## Calculated values of estimated Vickers hardness, minimum optical phonon frequency and mean nearest-neighbour distance for crystals of space group Imm2

I computed the estimated Vickers hardness, minimum optical phonon frequency and mean nearest-neighbour distance of 7 crystals of space group Imm2 at the PET-OMAD-S level with UPET, and the table below summarizes the values.

```
crystal       estimated Vickers hardness (GPa)  min. optical phonon at Γ (cm⁻¹)  mean nearest-neighbour distance (Å)
Si5Sn                                      6.0                            81.61                                2.384
Al3SbAs2                                   5.2                            73.89                                2.491
Si4Ge4SnC                                  6.8                            60.85                                2.299
AlGaInAs3                                  4.6                            53.85                                2.492
Al2Ga3Sb4As                                4.3                            45.13                                2.601
Si3Ge3Sn4                                  4.2                            38.85                                2.530
Ga3In2Sb2As3                               3.8                            33.65                                2.567
```

As a rule, though with some exceptions, I find a higher minimum optical phonon frequency for crystals whose estimated Vickers hardness is higher. The tendency does not hold for Si4Ge4SnC and Si5Sn. The estimated Vickers hardness of Si4Ge4SnC is higher (6.8 GPa, against 6.0 GPa for Si5Sn). Its minimum optical phonon frequency is lower (60.85 cm⁻¹, against 81.61 cm⁻¹). I find a mean minimum optical phonon frequency of 44.21 cm⁻¹ for the 3 crystals that contain gallium, and 63.80 cm⁻¹ for the rest. I obtain the highest minimum optical phonon frequency for Si5Sn, with 81.61 cm⁻¹, and the lowest for Ga3In2Sb2As3, with 33.65 cm⁻¹.

These calculations do not show whether all of these crystals can be made. Some of them exist only on paper.